Calculated density and volume per atom for crystals that contain selenium

We calculated the density and volume per atom of 11 crystals that contain selenium with PET-OMat-S, using UPET, and collected the results in the table below. The column for mean atomic mass followed from the composition alone and did not depend on the calculations.

```
crystal             density (g/cm³)  mean atomic mass (u)  volume per atom (Å³)
NaAg3Sb4Se7S (R3m)            6.044                    89                  24.4
SnPb2SeS2 (Imm2)              6.823                   113                  27.4
Na3BSe2S (Cc)                 2.708                    39                  23.6
Sn2Pb4Te4SeS (Cm)             7.149                   141                  32.7
Cd8SeS7 (P3m1)                4.694                    75                  26.6
Cd4Se3S (Cm)                  5.154                    90                  28.9
V3Se4 (C2/m)                  6.165                    67                  18.0
CdSe (P6_222)                 5.991                    96                  26.5
Pb2TeSe (P-4m2)               5.744                   155                  44.9
Hg3Pb2SeS4 (Imm2)             6.509                   122                  31.2
GaCuSe2 (P3m1)                5.274                    73                  22.9
```

Among these crystals, the volume per atom was largest for Pb2TeSe, with 44.9 Å³, and smallest for V3Se4, with 18.0 Å³. The volume per atom tended to rise with the mean atomic mass. Against this tendency, the mean atomic mass of NaAg3Sb4Se7S (89 u) exceeded that of Cd8SeS7 (75 u), while the volume per atom of NaAg3Sb4Se7S, at 24.4 Å³, was smaller than that of Cd8SeS7, at 26.6 Å³. Grouping the crystals showed a mean volume per atom of 34.0 Å³ for the 4 that contain lead, against 24.4 Å³ for all others.